# Worked example: band gap and minimum optical phonon frequency of crystals of four elements

Consider the following 8 crystals of four elements. Their band gap and minimum optical phonon frequency were calculated using VASP at the PBEsol level, and the results are given in the table.

| crystal | structure | band gap (eV) | min. optical phonon at Γ (cm⁻¹) |
|---|---|---|---|
| ZnPdRuPb | P4mm | 0.000 | 87.23 |
| TaVCN | P-6m2 | 0.000 | 211.66 |
| GaIn3Sb2P2 | Cmm2 | 0.000 | 46.59 |
| HfVCN | R3m | 0.000 | 160.92 |
| BaCdPF | P4/nmm | 1.047 | 58.85 |
| CaZnSeS | R3m | 1.563 | 41.86 |
| Zr2SiGeO8 | Cmm2 | 2.519 | −26.48 |
| Ca2HfSnO6 | P4/mmm | 2.868 | −145.62 |

As a general tendency, where the band gap is larger, the minimum optical phonon frequency is lower. Compare BaCdPF with GaIn3Sb2P2: BaCdPF has the larger band gap, 1.047 eV as against 0.000 eV, and yet its minimum optical phonon frequency (58.85 cm⁻¹) is higher than that of GaIn3Sb2P2 (46.59 cm⁻¹). Before going further, check the phonon frequencies in the table for negative values. By convention these denote imaginary frequencies, which show that the structure is not stable as it stands. Whether all of these crystals can actually be made is not something these calculations reveal, and some have so far existed only on paper.